## Comparing change in volume per atom, distance to the site's neighbours and density of states near the Fermi level across point defects in crystals that contain silicon

We calculated the change in volume per atom, distance to the site's neighbours and density of states near the Fermi level of 15 point defects in crystals that contain silicon with r2SCAN. The calculations were run in VASP. The results are in the table.

```
crystal    crystal structure                      defect  change in volume (%)  mean distance to neighbours (Å)  DOS within 0.4 eV of the Fermi level (states/eV per atom)
V3Si                   Pm-3n                    16.7% Cr                 −2.43                            2.695                                                       1.06
Si4GeC3                 Amm2   P-doped, cell of 32 atoms                 −0.91                            2.160                                                       0.09
PtSi                    Pnma                      25% Al                  0.35                            2.625                                                       0.20
TaNbSi4                   P2                    4.17% Al                  0.50                            2.857                                                       0.29
Nb3Si                  Pm-3n  Ga-doped, cell of 32 atoms                  0.55                            2.892                                                       1.02
Pt2SiGe                 Pmma  As-doped, cell of 32 atoms                  0.63                            2.575                                                       0.23
NbSi2                 P6_422  Zr-doped, cell of 27 atoms                  1.41                            2.753                                                       0.28
Si4GeSnC4                R3m                     8.33% B                  1.88                            1.999                                                       0.07
Si4C                   I-4m2                    6.25% Sb                  3.06                            2.491                                                       0.13
NaAlSi                P4/nmm  Sn-doped, cell of 24 atoms                  3.07                            2.679                                                       0.12
Si3C                   P-4m2                    8.33% Sb                  3.89                            2.470                                                       0.12
NiSi                   P2_13                    12.5% Sn                  6.02                            2.566                                                       0.35
Si5Ge2C3               I-4m2                      20% In                  7.03                            2.210                                                       0.12
Ni3PdSi4                  Pm                      25% In                  9.05                            2.659                                                       0.28
VSiC2                   P3m1                      25% Bi                 14.26                            2.440                                                       0.24
```

The density of states near the Fermi level is highest for V3Si with 16.7% Cr, at 1.06 states/eV per atom. It is lowest for Si4GeSnC4 with 8.33% B, at 0.07 states/eV per atom. In most cases, a larger distance to the site's neighbours goes with a higher density of states near the Fermi level. There may be exceptions. The trend does not hold for Sn-doped NaAlSi and VSiC2 with 25% Bi. Sn-doped NaAlSi has a distance to the site's neighbours of 2.679 Å and VSiC2 with 25% Bi one of 2.440 Å. Still, the density of states near the Fermi level of Sn-doped NaAlSi is lower: 0.12 states/eV per atom against 0.24 states/eV per atom. Compare V3Si with 16.7% Cr and Sn-doped NaAlSi. Their distance to the site's neighbours is nearly equal, at 2.695 Å and 2.679 Å. Their density of states near the Fermi level differs clearly, at 1.06 states/eV per atom and 0.12 states/eV per atom.